Formation energy and lattice parameter a for a set of crystals of space group I-42d that contain tellurium

The table below lists 6 crystals of space group I-42d that contain tellurium with their formation energy and lattice parameter a, all calculated with PET-MAD-S 1.6+D3(BJ) in UPET 0.3.1.

\begin{tabular}{lrr}
\hline
crystal & formation energy (eV/atom) & a (Å) \\
\hline
GaAgTe2 & -0.32 & 6.337 \\
AgInTe2 & -0.34 & 6.495 \\
LiGaTe2 & -0.75 & 6.294 \\
ZnCdTe2 & -0.55 & 6.321 \\
MgCdTe2 & -0.81 & 6.462 \\
AlAgTe2 & -0.41 & 6.341 \\
\hline
\end{tabular}

Of all the crystals listed, AgInTe2 has the largest lattice parameter a at 6.495 Å, while LiGaTe2 has the smallest at 6.294 Å. The lattice parameter a and the formation energy appear unrelated in this table, at least in any clear way.